Listed below are 9 crystals of two elements with their densities of states near the Fermi level, as calculated with PW91 in VASP. The crystal structures had been relaxed beforehand with PBEsol. The column of mean atomic masses was obtained from the formulas, not from the calculations.

```
crystal  structure  mean atomic mass (u)  DOS within 0.2 eV of the Fermi level (states/eV per atom)
Zn2Ag       I4/mcm                 79.54                                                       0.29
NbSi2       P6_222                 49.69                                                       0.39
Ti3Sn     P6_3/mmc                 65.58                                                       1.03
Ge4C          Imma                 60.51                                                       0.18
CsC8        P6/mmm                 25.44                                                       0.22
HfSi          Pnma                103.29                                                       0.22
NiBi     NiAs type                133.84                                                       0.62
LiGe          Immm                 39.78                                                       0.18
TaN        WC type                 97.48                                                       0.03
```

Between the mean atomic mass and the density of states near the Fermi level, the table revealed no consistent tendency. No crystal in the table exceeded Ti3Sn in density of states near the Fermi level, which came to 1.03 states/eV per atom, and none fell below TaN, at 0.03 states/eV per atom.